# Net spin moment per atom and formation energy of crystals that contain antimony

Below are the net spin moment per atom and formation energy of 6 crystals that contain antimony. All values come from PBEsol calculations run in VASP 6.6.1.

```
crystal,net moment per atom (μB),formation energy (eV/atom)
Mn3Cu3BiSb2 (P3m1),1.437,0.219
Mn2NiCuSb2 (R3m),1.423,-0.014
FeHgSb2 (P-3m1),0.326,0.078
Fe2Sb2PS (Pm),0.180,-0.352
CaCoNiSb2 (I-4m2),0.134,-0.410
TiAlIn2SbAs3 (Cm),0.125,-0.139
```

Across the table, the net spin moment per atom tends to be larger in crystals whose formation energy is higher. Compare FeHgSb2 and Mn2NiCuSb2: the formation energy is 0.078 eV/atom for FeHgSb2 and -0.014 eV/atom for Mn2NiCuSb2, while the net spin moment per atom is 0.326 μB and 1.423 μB. So the crystal with the higher formation energy here has the smaller net spin moment per atom.